Computed density and minimum direct gap in crystals that contain nitrogen

Below are 12 crystals that contain nitrogen. Their density and minimum direct gap come from r2SCAN+SOC calculations run in the unnamed plane-wave code. Unlike the other columns, the mean atomic mass comes from the formula, not from the calculations.

| crystal | mean atomic mass (u) | density (g/cm³) | minimum direct gap (eV) |
|---|---|---|---|
| GaIn3N4 (Pm) | 59 | 6.8 | 0.34 |
| Ga5In3N8 (P3m1) | 50 | 6.5 | 0.74 |
| Sc3In2N5 (Immm) | 43 | 6.1 | 1.48 |
| Ba3ZnN2O (P4/mmm) | 74 | 5.6 | 0.59 |
| ScGa3N4 (P-43m) | 39 | 5.3 | 2.92 |
| Al3Ga5N8 (P3m1) | 34 | 5.1 | 2.96 |
| Sc3Ga5N8 (P3m1) | 37 | 4.9 | 2.48 |
| ZnSiN2 (Pna2_1) | 30 | 4.9 | 4.15 |
| ScB3N4 (P-43m) | 17 | 3.6 | 3.98 |
| AlBN2 (R3m) | 16 | 3.3 | 4.63 |
| ScAl3N4 (P-43m) | 23 | 3.3 | 4.19 |
| Si3N4 (P6_3/m) | 20 | 3.2 | 5.20 |

- Sorting by density roughly sorts by minimum direct gap as well, but in the opposite direction.
- Al3Ga5N8 and Sc3Ga5N8 go the other way. Although the density of Al3Ga5N8 is higher (5.1 g/cm³ versus 4.9 g/cm³), its minimum direct gap of 2.96 eV is larger than the 2.48 eV found for Sc3Ga5N8.
- Replacing one element by the next heavier one of its group changes the density in both directions: ScB3N4 3.6 g/cm³, ScAl3N4 3.3 g/cm³, ScGa3N4 5.3 g/cm³.
- The density ranges from 3.2 g/cm³ for Si3N4 up to 6.8 g/cm³ for GaIn3N4.